A table of effective electron mass and minimum direct gap for crystals that contain lanthanum

The table we put together listed the effective electron mass and minimum direct gap of 6 crystals that contain lanthanum, all calculated with revPBE in GPAW. The structures we used had already been relaxed with PBE, a different method from the one used here.

```
crystal	structure	electron mass (mₑ)	minimum direct gap (eV)
LaY2ScO6	P3m1	1.362	3.76
LaLu2ScO6	P3m1	1.376	3.76
LaScAlBiO6	R3	1.163	2.64
RbSrLaWO6	F-43m	0.716	2.61
SrLaTlWO6	F-43m	0.664	2.52
LaYCdO4	I4mm	0.697	2.11
```

LaLu2ScO6 stood out with the largest effective electron mass of the set, 1.376 mₑ, and SrLaTlWO6 with the smallest effective electron mass, 0.664 mₑ. When we lined up minimum direct gap against effective electron mass, the crystals with a larger minimum direct gap mostly had a larger effective electron mass too, though not in every case. One exception was SrLaTlWO6 against LaYCdO4. SrLaTlWO6 had the larger minimum direct gap (2.52 eV against 2.11 eV), yet its effective electron mass was smaller, 0.664 mₑ against 0.697 mₑ. LaScAlBiO6 and RbSrLaWO6 had nearly the same minimum direct gap, 2.64 eV and 2.61 eV, but clearly different effective electron masses, 1.163 mₑ and 0.716 mₑ.